# Table of minimum direct gap and volume per atom for crystals of three elements

For 9 crystals of three elements, I ran PBEsol+D3(BJ) calculations in Quantum ESPRESSO 7.5 and collected the minimum direct gap and volume per atom in the table below.

| crystal | structure | minimum direct gap (eV) | volume per atom (Å³) |
|---|---|---|---|
| GaAlSb2 | P-4m2 | 0.6 | 27.939 |
| InCuO2 | R-3m | 0.9 | 13.261 |
| GaAlP2 | P3m1 | 1.7 | 19.759 |
| AlInP2 | P3m1 | 1.7 | 22.170 |
| Al2AsP | P3m1 | 1.9 | 21.075 |
| Na3ClO | Pm-3m | 2.2 | 17.157 |
| AlBN2 | P-6m2 | 2.2 | 11.643 |
| GaAlN2 | P-4m2 | 2.9 | 10.752 |
| AlBN2 | P3m1 | 5.1 | 8.100 |

The minimum direct gap ranges from 0.6 eV for GaAlSb2 up to 5.1 eV for AlBN2 (P3m1). The minimum direct gap and the volume per atom tend to move in opposite directions in this table. The trend breaks for Al2AsP and InCuO2. Although Al2AsP has the larger minimum direct gap of the two (1.9 eV and 0.9 eV), its volume per atom is larger, at 21.075 Å³ against 13.261 Å³. The 3 crystals that contain nitrogen have a mean minimum direct gap of 3.4 eV, against 1.5 eV for the rest.